Crystals of three elements, calculated Young's modulus, mean nearest-neighbour distance, net spin moment per atom and transverse speed of sound

Listed are 7 crystals of three elements with their Young's modulus, mean nearest-neighbour distance, net spin moment per atom and transverse speed of sound, as calculated with PBEsol in the unnamed code.

\begin{tabular}{lrrrrr}
\hline
crystal & structure & Young's modulus (GPa) & mean nearest-neighbour distance (Å) & net moment per atom (μB) & transverse speed of sound (km/s) \\
\hline
Al2CuO4 & spinel & 139 & 1.92 & 0.143 & 3.32 \\
Mn2Sb2O7 & Fd-3m & 227 & 1.97 & 0.545 & 3.72 \\
CoNiS2 & R-3m & 97 & 2.12 & 0.157 & 2.63 \\
AlFeCo2 & Heusler & 280 & 2.44 & 1.237 & 3.83 \\
FeCo2Ge & Heusler & 190 & 2.45 & 1.351 & 2.78 \\
MnPtGe & P6\_3/mmc & 106 & 2.56 & 1.139 & 1.76 \\
Ti2CoW & P4/mmm & 183 & 2.62 & 0.000 & 2.62 \\
\hline
\end{tabular}

The Young's modulus is highest for AlFeCo2, at 280 GPa, and lowest for CoNiS2, at 97 GPa. A higher Young's modulus generally goes with a higher transverse speed of sound in this set. One exception is FeCo2Ge compared with Al2CuO4: its Young's modulus is higher (190 GPa against 139 GPa), but its transverse speed of sound is lower (2.78 km/s against 3.32 km/s).